The table lists elastic constant C44 and Young's modulus for 10 crystals that contain oxygen. I calculated all values with PBE in VASP 6.6.1.

| crystal | structure | C44 (GPa) | Young's modulus (GPa) |
|---|---|---|---|
| SrTiO3 | R3m | 38.54 | 149 |
| Sr2MgBiO6 | Fm-3m | 44.39 | 137 |
| MgTiB2O6 | R-3 | 62.84 | 210 |
| YAlO3 | R32 | 69.02 | 194 |
| MgZnO2 | I-42d | 71.38 | 116 |
| LaLuGa2O6 | P4/mmm | 78.33 | 230 |
| Lu2GaInO6 | P-6m2 | 79.59 | 174 |
| BaSn2PbO6 | P4/mmm | 80.72 | 207 |
| YTaSi2O8 | I-4m2 | 90.19 | 245 |
| Li2TaAsO6 | R-3 | 134.30 | 274 |

The Young's modulus ranges from 116 GPa for MgZnO2 to 274 GPa for Li2TaAsO6. Crystals with a higher elastic constant C44 mostly have a higher Young's modulus too.

One exception: Lu2GaInO6 has a higher elastic constant C44 than MgTiB2O6, 79.59 GPa against 62.84 GPa, but its Young's modulus is lower, 174 GPa against 210 GPa. I also find MgZnO2 and SrTiO3 out of line. With 71.38 GPa for MgZnO2 and 38.54 GPa for SrTiO3, MgZnO2 has the higher elastic constant C44. Its Young's modulus, 116 GPa, is still lower than that of SrTiO3, 149 GPa. Averaged over the 3 crystals that contain magnesium, the Young's modulus is 154 GPa. For the others it is 210 GPa.